Crystals of space group P4/mmm: density and density of states near the Fermi level

This brief covers 10 crystals of space group P4/mmm. Their density and density of states near the Fermi level, as listed in the table, were calculated with PBE in Quantum ESPRESSO 7.5. The mean atomic mass requires no calculation beyond the formula and is given for reference.

| crystal | mean atomic mass (u) | density (g/cm³) | DOS within 0.2 eV of the Fermi level (states/eV per atom) |
|---|---|---|---|
| In2NiSn | 101.8 | 7.99 | 0.5 |
| Ni4CuAgSn2 | 80.5 | 9.46 | 0.6 |
| TiCdSO2 | 44.9 | 4.97 | 0.1 |
| CaRhSO2 | 41.4 | 4.52 | 1.0 |
| TiNiSi2 | 40.7 | 5.25 | 0.5 |
| TaNb2Ru3 | 111.7 | 11.59 | 1.0 |
| TiIn | 81.3 | 7.02 | 0.8 |
| Ba2NbBiO6 | 67.3 | 6.89 | 0.1 |
| MnFePd6 | 93.7 | 10.45 | 0.7 |
| CaCdSn2 | 97.5 | 6.25 | 0.4 |

In general, the density is higher where the mean atomic mass is higher, although the trend is not strict. The tendency does not hold for CaCdSn2 compared with Ni4CuAgSn2. Although the mean atomic mass of CaCdSn2 is higher, 97.5 u as opposed to 80.5 u, its density of 6.25 g/cm³ is lower than the 9.46 g/cm³ of Ni4CuAgSn2.

In comparison with Ni4CuAgSn2, the crystal CaCdSn2 has heavier atoms yet a lower density. The reason is the volume per atom: 25.92 Å³ for CaCdSn2 and 14.12 Å³ for Ni4CuAgSn2. A further exception concerns In2NiSn and MnFePd6. In2NiSn has the higher mean atomic mass (101.8 u against 93.7 u), yet its density (7.99 g/cm³) is lower than that of MnFePd6 (10.45 g/cm³). The atoms of In2NiSn take up more room than those of MnFePd6, at 21.16 Å³ against 14.89 Å³ per atom. This accounts for the lower density of In2NiSn, even though its atoms are heavier on average. The density ranges from 4.52 g/cm³ for CaRhSO2 to 11.59 g/cm³ for TaNb2Ru3. Averaged over the 3 crystals that contain oxygen, the density is 5.46 g/cm³. For the remaining crystals the mean is 8.29 g/cm³.